## Table of band gaps for crystals that contain nitrogen

For 8 crystals that contain nitrogen, the band gaps were calculated with PBE0@PBE. The calculations were run in GPAW, and the results are collected in the table. The calculations were done on structures that had previously been relaxed with PBEsol. The mean atomic mass is not a calculated result but follows from the formula.

| crystal | mean atomic mass (u) | band gap (eV) |
|---|---|---|
| Al2InN3 (Cm) | 35 | 3.468 |
| AlBN2 (R3m) | 16 | 5.082 |
| YAl2GaN4 (P-42m) | 34 | 3.708 |
| Al3Ga2BN6 (P31m) | 26 | 5.443 |
| AlIn2BN4 (Pm) | 40 | 2.568 |
| Zn4SiGe2SnN8 (P1) | 42 | 3.740 |
| GaAlN2 (Pna2_1) | 31 | 5.061 |
| AlGa3In2N6 (P1) | 46 | 3.146 |

Mean atomic mass and band gap tend to run in opposite directions: where the mean atomic mass is higher, the band gap is mostly smaller. Zn4SiGe2SnN8 and Al2InN3 go against this. Although the mean atomic mass of Zn4SiGe2SnN8 (42 u) is higher than that of Al2InN3 (35 u), a larger band gap is obtained for Zn4SiGe2SnN8: 3.740 eV against 3.468 eV. A mean band gap of 3.061 eV is found for the 3 crystals that contain indium, compared with 4.607 eV for the rest.